The following table covers 8 films with (110) faces. It shows their calculated work function and density of states near the Fermi level, obtained with PBEsol in VASP 6.6.1. The crystal structures were relaxed beforehand with PBE, a different method from the one used for these values.

| crystal | crystal structure | film | work function (eV) | DOS within 0.2 eV of the Fermi level (states/eV per atom) |
|---|---|---|---|---|
| TiVSi2Ge2(110) | F222 | 8.4 Å | 4.17 | 0.79 |
| TiTaRu2(110) | P4/mmm | 6.6 Å | 4.67 | 0.79 |
| Mo(110) | bcc | 20.1 Å | 4.65 | 0.78 |
| InSn(110) | P4/mmm | 9.4 Å | 4.14 | 0.60 |
| AlNi(110) | CsCl type | 14.3 Å | 4.84 | 0.51 |
| NiSiGe(110) | half-Heusler | 4.0 Å | 4.65 | 0.44 |
| Sn(110) | I4/mmm | 5.0 Å | 4.29 | 0.44 |
| Cu(110) | fcc | 9.0 Å | 4.46 | 0.35 |

We find no clear trend connecting work function and density of states near the Fermi level for these crystals. The work function alone does not fix the density of states near the Fermi level. TiTaRu2(110) and NiSiGe(110) have a similar work function, 4.67 eV and 4.65 eV, and still a clearly different density of states near the Fermi level, 0.79 states/eV per atom and 0.44 states/eV per atom. For the work function, the two ends of the range are AlNi(110) and InSn(110). AlNi(110) sits at the top with 4.84 eV, and InSn(110) sits at the bottom with 4.14 eV.